Minimum optical phonon frequency, Poisson's ratio, longitudinal speed of sound and Young's modulus for a set of crystals of space group Cmmm

Listed here are 7 crystals of space group Cmmm together with their minimum optical phonon frequency, Poisson's ratio, longitudinal speed of sound and Young's modulus, each calculated with PBE in SIESTA.

| crystal | min. optical phonon at Γ (cm⁻¹) | Poisson's ratio | longitudinal speed of sound (km/s) | Young's modulus (GPa) |
|---|---|---|---|---|
| NbWO4 | 124 | 0.30 | 7.20 | 311.36 |
| HfGeO4 | 117 | 0.28 | 6.59 | 260.32 |
| InAg2Sn | 27 | 0.46 | 2.91 | 17.16 |
| Ni5Si3 | -76 | 0.34 | 6.50 | 196.72 |
| NbAlO4 | -86 | 0.27 | 8.53 | 278.96 |
| Al2Co | -102 | 0.31 | 6.93 | 167.65 |
| TaSi | -106 | 0.29 | 5.21 | 228.25 |

The Poisson's ratio ranges from 0.27 for NbAlO4 to 0.46 for InAg2Sn. A higher Poisson's ratio generally goes together with a lower Young's modulus in this table. NbWO4 and HfGeO4 run against this tendency. NbWO4 has the higher Poisson's ratio of the two (0.30 against 0.28), yet its Young's modulus is higher (311.36 GPa against 260.32 GPa).

For clarity: imaginary phonon frequencies are recorded in the table as negative numbers. A structure with such frequencies is not stable in the form considered.